Electron affinity, band gap and ionisation energy for a set of sheets that contain chlorine

The 16 sheets that contain chlorine in the table are listed with their electron affinity, band gap and ionisation energy. These were obtained from calculations with HSE06@PBE in GPAW. The crystal structures had been relaxed with PBE+D3(BJ) beforehand.

```
crystal                   form  electron affinity (eV)  band gap (eV)  ionisation energy (eV)
Mg2Br3Cl              2 layers                     2.2            6.0                    8.12
LiBiCl4               2 layers                     4.3            3.8                    8.11
ZnCl2                 5 layers                     3.4            5.3                    8.74
Cd2HgCl6              2 layers                     4.6            4.0                    8.62
Li2ReCl6          single layer                     4.6            2.9                    7.52
CdGeCl6           single layer                     4.8            3.9                    8.72
In2NCl                2 layers                     4.5            1.8                    6.30
BeCl2                 2 layers                     1.2            7.2                    8.48
YCl3                  2 layers                     2.9            6.4                    9.27
MgZnCl4           single layer                     2.9            6.1                    8.97
ZrCl2                 2 layers                     2.7            1.4                    4.09
AlClO                 2 layers                     1.6            7.3                    8.89
CdCl2                 3 layers                     4.0            4.9                    8.94
CaCdCl4           single layer                     3.6            5.5                    9.02
CaCl2     parallel, Cl over Ca                     1.8            7.2                    9.01
CdBiClO2          single layer                     3.5            4.3                    7.79
```

Crystals with a larger band gap mostly have a higher ionisation energy as well. Compare BeCl2 with CdCl2: the band gap is 7.2 eV and 4.9 eV, so BeCl2 has the larger band gap. The ionisation energy of BeCl2 (8.48 eV) is nevertheless lower than that of CdCl2 (8.94 eV). The ionisation energy ranges from 4.09 eV for ZrCl2 to 9.27 eV for YCl3.